## Calculated band gap and transverse speed of sound of crystals of three elements

We calculated the band gap and transverse speed of sound of 8 crystals of three elements with LDA, using CP2K, and list them in the following table.

| crystal | structure | band gap (eV) | transverse speed of sound (km/s) |
|---|---|---|---|
| Al4As3P | Amm2 | 1.329 | 3.6 |
| ScInN2 | P4/mmm | 0.602 | 4.4 |
| In4SbP3 | P-43m | 0.000 | 2.4 |
| Cd2AsP3 | C2 | 0.571 | 2.4 |
| Ca4TeSe3 | Pm-3m | 1.617 | 2.9 |
| Ca3ZnO4 | Pm-3m | 1.147 | 4.5 |
| YSc2N3 | Immm | 0.000 | 5.5 |
| ZnCdSe2 | P3m1 | 0.571 | 1.9 |

The table shows no clear relation between band gap and transverse speed of sound. ZnCdSe2 sits at the bottom of the transverse speed of sound range with 1.9 km/s, and YSc2N3 at the top with 5.5 km/s.